# Computed Grüneisen parameter and elastic constant C12 of crystals of two elements

The Grüneisen parameter and elastic constant C12 of 12 crystals of two elements were calculated with r2SCAN in VASP 6.6.1 and are gathered in the table that follows.

```
crystal     structure  Grüneisen parameter at 300 K  C12 (GPa)
HgTe      zinc blende                          0.72       34.8
InCu3      Cu3Au type                          2.50      118.4
NiSi2        fluorite                          1.73      141.2
AlAs      zinc blende                          0.62       56.1
FeSi        CsCl type                          2.01      157.4
ZrS2            Fd-3m                          0.85       30.4
V2In           I4/mmm                          1.50      114.5
MgS               R3m                          0.63       50.5
BeO          P4_2/mnm                          0.93      135.5
GaAs      zinc blende                          0.81       50.8
Ga2Pd    antifluorite                          1.81      103.4
SiO2           P3_221                          0.63        7.9
```

There is a broad tendency for the elastic constant C12 to follow the Grüneisen parameter, so that a larger Grüneisen parameter mostly comes with a higher elastic constant C12. Compare ZrS2 with AlAs. The former has the larger Grüneisen parameter, 0.85 against 0.62, but its elastic constant C12 is lower, 30.4 GPa against 56.1 GPa. Of the crystals in the table, InCu3 has the largest Grüneisen parameter, at 2.50, and AlAs has the smallest, at 0.62.